Table of volume per atom and density for crystals that contain chlorine

The table lists the volume per atom and density of 12 crystals that contain chlorine. All values were calculated with PBE in the unnamed code. Densities from PBE are usually slightly low. This follows from volumes that are slightly larger than measured.

| crystal | structure | volume per atom (Å³) | density (g/cm³) |
|---|---|---|---|
| AlSi2Cl | P6/mmm | 22.3 | 2.2 |
| NaCl | I4/mmm | 23.1 | 2.1 |
| Be3Cl2 | C2 | 19.9 | 1.6 |
| LiCl | NiAs type | 17.1 | 2.1 |
| GeCl3 | ReO3 type | 29.6 | 2.5 |
| Sr3Cl | Cu3Au type | 47.3 | 2.6 |
| GeCl3 | P4/mmm | 26.4 | 2.8 |
| NbCl | P4/mmm | 16.4 | 6.5 |
| RbK15Cl16 | Fm-3m | 28.3 | 2.3 |
| TiClF | P6_3mc | 18.3 | 3.1 |
| RbCl2 | P4/mmm | 35.3 | 2.5 |
| Al2Cl2F | P6/mmm | 35.6 | 1.3 |

These data show no clear trend of volume per atom with density. Density is mean atomic mass over volume per atom. In units of u and Å³, the factor 1.6605 converts the ratio to g/cm³. The density is highest for NbCl, with 6.5 g/cm³. It is lowest for Al2Cl2F, with 1.3 g/cm³.